**Calculated defect formation energy, maximum shift of a host atom and outward shift of the neighbours of point defects in crystals that contain cobalt**

The table lists defect formation energy, maximum shift of a host atom and outward shift of the neighbours for 13 point defects in crystals that contain cobalt, calculated with MACE-MPA-0 in MACE.

| crystal | crystal structure | defect | defect formation energy (eV) | max. shift of a host atom (Å) | mean outward shift of neighbours (Å) |
|---|---|---|---|---|---|
| ZrCoBi | half-Heusler | Zr vacancy, cell of 23 atoms | 2.405 | 0.136 | 0.14 |
| TaNbCo4 | F-43m | Ta-on-Co antisite, cell of 24 atoms | 0.655 | 0.105 | 0.05 |
| ScCoTe | P-43m | Co vacancy, cell of 23 atoms | 0.392 | 0.390 | 0.02 |
| AlCoNiRu | F-43m | Al-on-Ni antisite, cell of 32 atoms | -1.689 | 0.014 | 0.01 |
| TiAl2CoNi2 | Amm2 | Al vacancy (next to 4 Al, 4 Co, 4 Ni and 2 Ti), cell of 23 atoms | 2.614 | 0.122 | -0.01 |
| Al5Co4Pt | P4/mmm | Co-on-Al antisite (site 3 of 3), cell of 40 atoms | 1.692 | 0.049 | -0.01 |
| Na2MnCoAs2 | P-4m2 | Co vacancy, cell of 23 atoms | 0.849 | 0.079 | -0.02 |
| TaCo2Rh | P4/mmm | Rh vacancy, cell of 31 atoms | 2.666 | 0.069 | -0.04 |
| ZnCo3Si5 | P3m1 | Co-on-Zn antisite, cell of 36 atoms | 0.016 | 0.063 | -0.04 |
| Ti3Co20B6 | Fm-3m | B-on-Co antisite (14-fold site), cell of 29 atoms | 1.169 | 0.162 | -0.05 |
| Fe6CoPt | R-3m | Pt vacancy, cell of 31 atoms | 2.528 | 0.146 | -0.05 |
| SrCo2As2 | I4/mmm | As vacancy, cell of 24 atoms | 2.871 | 0.070 | -0.06 |
| Al2CoNi3 | P4mm | Co vacancy, cell of 23 atoms | 0.865 | 0.196 | -0.10 |

The maximum shift of a host atom and the outward shift of the neighbours show no clear relation here. The maximum shift of a host atom is largest for the Co vacancy in ScCoTe, at 0.390 Å, and smallest for the Al-on-Ni antisite in AlCoNiRu, at 0.014 Å.

All defects here carry no charge, and their energies assume exchange of atoms with the pure elements.